**A table of degree of spin polarisation near the Fermi level and density of states near the Fermi level for crystals that contain iron**

Using r2SCAN+rVV10 as implemented in VASP, we computed the degree of spin polarisation near the Fermi level and density of states near the Fermi level of 9 crystals that contain iron, and the table shows them side by side. All geometries had first been relaxed with r2SCAN, a different method from the one used here. The mean atomic mass column is read off the formula, not computed in the runs.

| crystal | mean atomic mass (u) | degree of spin polarisation (%) | DOS within 0.2 eV of the Fermi level (states/eV per atom) |
|---|---|---|---|
| LiFeO2 (I4_1/amd) | 24 | 3.84 | 0.086 |
| MnFePt6 (P4/mmm) | 160 | 6.83 | 0.629 |
| Mn5FeGe2 (Amm2) | 59 | 26.36 | 0.604 |
| Mn5FeSn2 (Amm2) | 71 | 30.99 | 0.552 |
| Mn5FeSi2 (Amm2) | 48 | 35.01 | 0.660 |
| InFe6Si (R-3m) | 60 | 42.05 | 0.574 |
| AlFe6SnC2 (Fm-3m) | 50 | 44.92 | 0.701 |
| AlFe6Si (R-3m) | 49 | 54.95 | 0.849 |
| FeNi2Pd (R3m) | 70 | 70.42 | 0.956 |

A higher degree of spin polarisation near the Fermi level generally goes with a higher density of states near the Fermi level here, although individual crystals may not follow it. The rule does not hold for every pair. Mn5FeSn2 has a higher degree of spin polarisation near the Fermi level than MnFePt6 (30.99 % against 6.83 %), yet a lower density of states near the Fermi level (0.552 states/eV per atom against 0.629 states/eV per atom). Those that contain manganese, 4 in all, reach a mean degree of spin polarisation near the Fermi level of 24.80 %, while the remaining crystals average 43.24 %. Of all the crystals listed, FeNi2Pd has the highest degree of spin polarisation near the Fermi level (70.42 %) and LiFeO2 the lowest degree of spin polarisation near the Fermi level (3.84 %).